## Computed elastic constant C11, Young's modulus and elastic constant C33 for a set of crystals of space group P6/mmm

Listed below are elastic constant C11, Young's modulus and elastic constant C33 for 10 crystals of space group P6/mmm. None of the values is measured, since all come from LDA calculations in VASP.

```
crystal   C11 (GPa)  Young's modulus (GPa)  C33 (GPa)
BaLi5         20.78                   11.4         18
RbC8         646.38                  182.6         56
Zr           181.77                  114.7        210
In2Ni3Au     220.02                  130.7        240
Hf           218.22                  162.0        263
Ti           207.60                  156.6        265
AlB2         605.29                  353.6        426
NbB2         647.41                  553.6        488
HfB2         643.95                  600.7        497
WO3          400.67                  294.9        622
```

The elastic constant C33 ranges from 18 GPa for BaLi5 to 622 GPa for WO3. Crystals with a higher Young's modulus tend to have a higher elastic constant C33. The trend does not hold for RbC8 relative to In2Ni3Au. The Young's modulus is higher for RbC8 (182.6 GPa) than for In2Ni3Au (130.7 GPa). The elastic constant C33 of RbC8 (56 GPa) is nonetheless lower than that of In2Ni3Au (240 GPa).